**Computed mean nearest-neighbour distance and band gap of crystals that contain rubidium**

For 10 crystals that contain rubidium, I calculated the mean nearest-neighbour distance and band gap with PBE+D3(BJ) in GPAW 26.7.0, and the results are in the table below.

| crystal | structure | mean nearest-neighbour distance (Å) | band gap (eV) |
|---|---|---|---|
| Rb5PH2 | P4/mmm | 2.908 | 0.4 |
| Rb5PI2 | P4/mmm | 3.542 | 0.5 |
| Rb2Sn2O3 | R-3m | 2.351 | 1.1 |
| Rb2HgF4 | I4/mmm | 2.400 | 2.0 |
| RbH | rock salt | 2.967 | 2.9 |
| Rb2CaH2Cl2 | P4/mmm | 2.674 | 3.7 |
| Cs2RbI3 | I4/mmm | 3.745 | 3.9 |
| RbBr | rock salt | 3.444 | 4.3 |
| RbCl | rock salt | 3.292 | 5.0 |
| RbClO4 | F-43m | 1.765 | 5.3 |

The largest band gap belongs to RbClO4 (5.3 eV), while Rb5PH2 has the smallest (0.4 eV). As far as this table goes, knowing the mean nearest-neighbour distance tells you little about the band gap.